We calculated the ionisation energy, electron affinity and band gap of 9 films with (110) faces with SCAN in VASP, and the table summarizes the results. Before these calculations, the structures were relaxed with a different method, PBE.

| crystal | crystal structure | film | ionisation energy (eV) | electron affinity (eV) | band gap (eV) |
|---|---|---|---|---|---|
| YN(110) | rock salt | 6.9 Å | 2.95 | 1.74 | 1.210 |
| SiO2(110) | C222_1 | 13.2 Å | 6.82 | 4.82 | 2.008 |
| MgGeP2(110) | I-42d | 6.2 Å | 5.52 | 4.77 | 0.755 |
| PbSe(110) | rock salt | 15.4 Å | 4.70 | 4.27 | 0.427 |
| Sn4PbTe5(110) | I4/mmm | 6.4 Å | 4.09 | 3.45 | 0.638 |
| RbNaICl(110) | P4mm | 6.5 Å | 6.19 | 1.47 | 4.722 |
| BP(110) | zinc blende | 8.0 Å | 5.95 | 5.10 | 0.850 |
| RbKIBr(110) | P4/mmm | 14.1 Å | 6.05 | 1.45 | 4.601 |
| Ga5Bi2Sb3(110) | – | 11 Å, Bi at the surface | 4.30 | 4.00 | 0.297 |

Crystals with a larger band gap mostly have a higher ionisation energy as well, though this is a tendency and not a strict rule. YN(110) and PbSe(110) go against this trend. YN(110) has the larger band gap of the two (1.210 eV against 0.427 eV), yet its ionisation energy (2.95 eV) is lower than that of PbSe(110) (4.70 eV). Looking at the band gap column, the largest value is 4.722 eV for RbNaICl(110) and the smallest is 0.297 eV for Ga5Bi2Sb3(110).